Table of elastic constant C44, Young's modulus and lattice parameter c for a set of crystals of space group P6_3/mmc that contain sulfur

Using CP2K with LDA, we computed the elastic constant C44, Young's modulus and lattice parameter c for a set of 7 crystals of space group P6_3/mmc that contain sulfur, listed in the table that follows. The mean atomic mass in the table is not a calculated result but follows directly from each formula.

| crystal | C44 (GPa) | Young's modulus (GPa) | c (Å) | mean atomic mass (u) |
|---|---|---|---|---|
| InS | 11 | 46 | 15.930 | 73 |
| GaCuS2 | 4 | 58 | 13.623 | 49 |
| GaS | 11 | 59 | 15.214 | 51 |
| TlBiS2 | 29 | 62 | 14.401 | 119 |
| InTlS2 | 28 | 71 | 14.534 | 96 |
| AlInS3 | 46 | 92 | 15.092 | 48 |
| MoS2 | 23 | 119 | 11.965 | 53 |

- Sorting the table by Young's modulus shows that the elastic constant C44 mostly increases along with it, in the sense that a higher Young's modulus tends to go with a higher elastic constant C44.
- Not every crystal fits, though. MoS2 has a Young's modulus of 119 GPa against 62 GPa for TlBiS2, but its elastic constant C44, at 23 GPa, is lower than the 29 GPa of TlBiS2.
- Among these crystals, MoS2 has the highest Young's modulus, at 119 GPa, while InS has the lowest Young's modulus, at 46 GPa.